Calculated outward shift of the neighbours and maximum shift of a host atom of hydrogen vacancies

We calculate the outward shift of the neighbours and maximum shift of a host atom of 14 hydrogen vacancies with SevenNet-l3i5, using SevenNet, and collect the results in the table below.

\begin{tabular}{lrrrr}
\hline
crystal & crystal structure & defect & mean outward shift of neighbours (Å) & max. shift of a host atom (Å) \\
\hline
ThCu2H2 & P6/mmm & H vacancy, cell of 29 atoms & -0.014 & 0.03 \\
TiH2 & fluorite & H vacancy, cell of 47 atoms & -0.029 & 0.03 \\
Sc2P3H3O9 & P6\_3/m & H vacancy, cell of 33 atoms & 0.021 & 0.03 \\
AlHO2 & Pmn2\_1 & H vacancy, cell of 31 atoms & 0.069 & 0.09 \\
ZrTiH2 & Pmmm & H vacancy, cell of 31 atoms & -0.048 & 0.10 \\
Cu4HN & P-42m & H vacancy, +1.2\% biaxial strain in the (001) plane, cell of 23 atoms & -0.117 & 0.12 \\
CaH2 & Pnma & H vacancy (11-fold site), cell of 47 atoms & 0.004 & 0.13 \\
SrH2 & fluorite & H vacancy, cell of 23 atoms & 0.103 & 0.14 \\
SrHBr & P4/nmm & H vacancy, cell of 23 atoms & 0.144 & 0.15 \\
Sr2H3I & P-3m1 & H vacancy (12-fold site), cell of 23 atoms & -0.037 & 0.16 \\
LaYH6O6 & P-6 & H vacancy (site 2 of 2), cell of 27 atoms & 0.179 & 0.19 \\
NaBH4 & P4\_2/nmc & H vacancy, cell of 23 atoms & 0.078 & 0.24 \\
CuAsH2O4 & Pna2\_1 & H vacancy (site 1 of 2), cell of 31 atoms & 0.200 & 0.71 \\
CsLiH4SO5 & Cm & H vacancy (site 2 of 3), cell of 23 atoms & 0.416 & 1.19 \\
\hline
\end{tabular}

Of all entries, the H vacancy in CsLiH4SO5 shows the largest outward shift of the neighbours (0.416 Å) and the H vacancy in Cu4HN the smallest (-0.117 Å). In general, a larger maximum shift of a host atom goes with a larger outward shift of the neighbours in this table. The H vacancy in Sr2H3I and the H vacancy in AlHO2 go against the tendency. The maximum shift of a host atom of the H vacancy in Sr2H3I is larger (0.16 Å, compared with 0.09 Å), and still its outward shift of the neighbours is smaller: -0.037 Å compared with 0.069 Å.